For 14 films with (11-20) faces, band gap, surface energy, electron affinity and mean nearest-neighbour distance were computed using LDA in CP2K, and the results are collected below.

| crystal | crystal structure | film | band gap (eV) | surface energy (J/m²) | electron affinity (eV) | mean nearest-neighbour distance (Å) |
|---|---|---|---|---|---|---|
| SnPbTeS(11-20) | R3m | 4.3 Å | 1.086 | 0.3 | 3.8 | 2.6993 |
| Cd2HgTe2Se(11-20) | P3m1 | 9.0 Å | 1.130 | 0.3 | 4.2 | 2.6756 |
| Cd2TeSe(11-20) | P3m1 | 8.9 Å | 1.525 | 0.3 | 4.2 | 2.6248 |
| ZnCdTe2(11-20) | P3m1 | 8.8 Å | 1.916 | 0.3 | 3.6 | 2.6229 |
| InAgSe2(11-20) | P3m1 | 4.3 Å | 1.670 | 0.3 | 4.1 | 2.5078 |
| Ca2IN(11-20) | R-3m | 7.5 Å | 1.369 | 0.7 | 2.3 | 2.4847 |
| AlGaSbAs(11-20) | P3m1 | 8.3 Å | 1.044 | 0.6 | 4.1 | 2.4602 |
| SiGe2Pb(11-20) | P3m1 | 8.3 Å | 0.330 | 0.9 | 4.4 | 2.4304 |
| Zn2TeSe(11-20) | P3m1 | 6.2 Å | 2.097 | 0.4 | 3.6 | 2.4236 |
| Ga2AsP(11-20) | R3m | 7.8 Å | 1.000 | 0.9 | 4.2 | 2.3446 |
| CdZnS2(11-20) | R3m | 5.9 Å | 2.120 | 0.5 | 4.1 | 2.3303 |
| LaYO3(11-20) | P3m1 | 7.6 Å | 2.887 | 1.4 | 1.5 | 2.1951 |
| KScO2(11-20) | R-3m | 9.6 Å | 2.818 | 1.3 | 1.3 | 2.1564 |
| Al2PN(11-20) | P3m1 | 7.0 Å | 1.569 | 0.6 | 3.8 | 1.9456 |

Sorting by band gap puts the crystals roughly, but not strictly, in order of falling electron affinity. Not every pair fits. CdZnS2(11-20) has 2.120 eV for the band gap and Ca2IN(11-20) has 1.369 eV, but the electron affinity of CdZnS2(11-20) (4.1 eV) is larger than that of Ca2IN(11-20) (2.3 eV). Compare Cd2TeSe(11-20) with SnPbTeS(11-20) as well. The band gap of Cd2TeSe(11-20) is larger (1.525 eV vs 1.086 eV), while the electron affinity of Cd2TeSe(11-20) is larger (4.2 eV vs 3.8 eV). Of all entries, LaYO3(11-20) has the largest band gap (2.887 eV) and SiGe2Pb(11-20) the smallest (0.330 eV).